Table of density of states near the Fermi level, maximum shift of a host atom, outward shift of the neighbours and defect formation energy for 10 point defects in crystals that contain lithium. The calculations were done in VASP 6.6.1 with r2SCAN.

```json
[
  {"crystal": "Li2AuGe", "crystal structure": "F-43m", "defect": "Li vacancy (next to 4 Ge and 4 Li), cell of 31 atoms", "DOS within 0.4 eV of the Fermi level (states/eV per atom)": 0.26, "max. shift of a host atom (Å)": 0.2, "mean outward shift of neighbours (Å)": -0.15, "defect formation energy (eV)": 1.043},
  {"crystal": "Li3Ag", "crystal structure": "Fm-3m", "defect": "Ag-on-Li antisite (next to 8 Li), cell of 32 atoms", "DOS within 0.4 eV of the Fermi level (states/eV per atom)": 0.34, "max. shift of a host atom (Å)": 0.1, "mean outward shift of neighbours (Å)": -0.05, "defect formation energy (eV)": 0.298},
  {"crystal": "LiCdPtSn", "crystal structure": "F-43m", "defect": "Pt vacancy, cell of 31 atoms", "DOS within 0.4 eV of the Fermi level (states/eV per atom)": 0.25, "max. shift of a host atom (Å)": 0.2, "mean outward shift of neighbours (Å)": -0.08, "defect formation energy (eV)": 1.863},
  {"crystal": "Li5Tl2", "crystal structure": "R-3m", "defect": "Li vacancy (site 1 of 3), cell of 27 atoms", "DOS within 0.4 eV of the Fermi level (states/eV per atom)": 0.34, "max. shift of a host atom (Å)": 0.1, "mean outward shift of neighbours (Å)": -0.03, "defect formation energy (eV)": 0.790},
  {"crystal": "Li2Ga", "crystal structure": "Cmcm", "defect": "Li vacancy (14-fold site), cell of 35 atoms", "DOS within 0.4 eV of the Fermi level (states/eV per atom)": 0.24, "max. shift of a host atom (Å)": 0.7, "mean outward shift of neighbours (Å)": -0.14, "defect formation energy (eV)": 0.246},
  {"crystal": "LiPd7", "crystal structure": "Fm-3m", "defect": "Pd vacancy (next to 12 Pd), cell of 31 atoms", "DOS within 0.4 eV of the Fermi level (states/eV per atom)": 1.07, "max. shift of a host atom (Å)": 0.1, "mean outward shift of neighbours (Å)": -0.05, "defect formation energy (eV)": 1.540},
  {"crystal": "Li2AgSn", "crystal structure": "Heusler", "defect": "Ag-on-Sn antisite, cell of 32 atoms", "DOS within 0.4 eV of the Fermi level (states/eV per atom)": 0.29, "max. shift of a host atom (Å)": 0.0, "mean outward shift of neighbours (Å)": -0.04, "defect formation energy (eV)": 0.377},
  {"crystal": "LiCoAs", "crystal structure": "P4/nmm", "defect": "Li vacancy, cell of 23 atoms", "DOS within 0.4 eV of the Fermi level (states/eV per atom)": 0.62, "max. shift of a host atom (Å)": 0.1, "mean outward shift of neighbours (Å)": 0.00, "defect formation energy (eV)": 1.288},
  {"crystal": "Li2InAg", "crystal structure": "F-43m", "defect": "Li-on-In antisite, cell of 32 atoms", "DOS within 0.4 eV of the Fermi level (states/eV per atom)": 0.30, "max. shift of a host atom (Å)": 0.1, "mean outward shift of neighbours (Å)": -0.04, "defect formation energy (eV)": 0.872},
  {"crystal": "LiHg", "crystal structure": "CsCl type", "defect": "Li vacancy, cell of 31 atoms", "DOS within 0.4 eV of the Fermi level (states/eV per atom)": 0.30, "max. shift of a host atom (Å)": 0.1, "mean outward shift of neighbours (Å)": -0.08, "defect formation energy (eV)": 1.041}
]
```

- On the whole, crystals with a higher density of states near the Fermi level also have a larger outward shift of the neighbours, though not every pair follows this.
- Compare the Pd vacancy in LiPd7 with the Li vacancy in Li5Tl2: density of states near the Fermi level is 1.07 states/eV per atom and 0.34 states/eV per atom, outward shift of the neighbours is -0.05 Å and -0.03 Å. So the Pd vacancy in LiPd7 has the higher density of states near the Fermi level but the smaller outward shift of the neighbours.
- Of all crystals in the table, the Pd vacancy in LiPd7 has the highest density of states near the Fermi level (1.07 states/eV per atom) and the Li vacancy in Li2Ga the lowest density of states near the Fermi level (0.24 states/eV per atom).

We treat the defects as neutral and give their energies for exchange of atoms with the pure elements.